## Calculated electron affinity, ionisation energy and minimum direct gap of sheets that contain tungsten

Each row of the table belongs to one of 7 sheets that contain tungsten and gives electron affinity, ionisation energy and minimum direct gap, calculated with r2SCAN in GPAW. The crystal structures were relaxed beforehand with another method, rev-vdW-DF2.

| crystal | form | electron affinity (eV) | ionisation energy (eV) | minimum direct gap (eV) |
|---|---|---|---|---|
| WSe2 | turned 180°, Se over W | 3.7 | 5.22 | 1.696 |
| WTe2 | turned 180°, Te over a hollow | 3.6 | 4.82 | 1.205 |
| WO2 | single layer | 5.1 | 6.66 | 2.102 |
| WMoTe2Se2 | 2 layers | 3.9 | 5.02 | 1.162 |
| WTeSe | 4 layers | 3.2 | 3.59 | 0.829 |
| WMoTe4 | 2 layers | 3.8 | 4.86 | 1.116 |
| WS2 | single layer | 3.9 | 5.91 | 2.018 |

Looking at the minimum direct gap alone, the range runs from 0.829 eV for WTeSe to 2.102 eV for WO2. The ionisation energy and the minimum direct gap tend to rise together: a crystal whose ionisation energy is higher usually has a larger minimum direct gap. Against the trend, the minimum direct gap of WMoTe2Se2 (1.162 eV) is smaller than that of WTe2 (1.205 eV), even though the ionisation energy of WMoTe2Se2 is higher, 5.02 eV against 4.82 eV. Taking the 4 crystals that contain tellurium as one group, their mean minimum direct gap is 1.078 eV, against 1.939 eV for the rest.